**Computed band gaps for crystals of three elements**

Calculations with GPAW at the HSE06@PBE level yielded the band gaps reported below for 16 crystals of three elements. The crystal structures used in these calculations had previously been relaxed at the PBE level. Unlike the other columns, the mean atomic mass was obtained from the formula rather than from the calculations.

| crystal | structure | band gap (eV) | mean atomic mass (u) |
|---|---|---|---|
| YAlO3 | R-3c | 6.97 | 33 |
| Ge2SnSe3 | Cm | 0.18 | 83 |
| Sr2Bi2O5 | P2_1/c | 3.17 | 75 |
| Ca2Bi2O5 | P2_1/c | 2.96 | 64 |
| InAlN2 | Pna2_1 | 2.59 | 42 |
| Na3LiF4 | Pm-3m | 8.62 | 19 |
| AlIn5P6 | Pm | 1.44 | 66 |
| TaBiO4 | I4_1/a | 4.66 | 76 |
| InBN2 | I-42d | 2.83 | 38 |
| SrMoO4 | I4_1/a | 5.53 | 41 |
| Al3SbAs2 | C222_1 | 1.93 | 59 |
| PbIBr | P4/nmm | 2.21 | 138 |
| Ga3AsP2 | C222 | 1.84 | 58 |
| TaAlO4 | P-4m2 | 4.97 | 45 |
| ZrSiO4 | P2/c | 5.47 | 31 |
| BaCaF4 | R-3m | 8.40 | 42 |

Of all entries, Na3LiF4 shows the largest band gap, 8.62 eV, and Ge2SnSe3 the smallest, 0.18 eV. The mean atomic mass tends to decrease as the band gap increases, so that crystals whose band gap is larger mostly show a lower mean atomic mass. For TaBiO4 and Ga3AsP2 the tendency does not hold. With 4.66 eV, the band gap of TaBiO4 is larger than the 1.84 eV of Ga3AsP2, yet its mean atomic mass, 76 u, is higher than 58 u.